# Computed band gaps, crystals that contain arsenic

Calculations with RPBE+D3 in GPAW 26.7.0 gave the band gaps of the 7 crystals that contain arsenic in this table. Structures: relaxed with r2SCAN before the calculations reported here. The formula alone fixes the mean atomic mass, so it is not a result of the calculations.

| crystal | band gap (eV) | mean atomic mass (u) |
|---|---|---|
| Al5GaAs6 (Pmm2) | 1.5 | 54.51 |
| Al10GaInAs12 (Amm2) | 1.4 | 56.39 |
| AlIn7As8 (Pmm2) | 0.0 | 89.38 |
| Al5InAs6 (Pmm2) | 1.3 | 58.27 |
| InBBiAs (R3m) | 0.0 | 102.38 |
| GaAs (wurtzite) | 0.6 | 72.32 |
| InAs (zinc blende) | 0.0 | 94.87 |

The mean band gap is 1.1 eV among the 4 crystals that contain aluminium and 0.2 eV among the rest. Crystals with a larger band gap mostly have a lower mean atomic mass.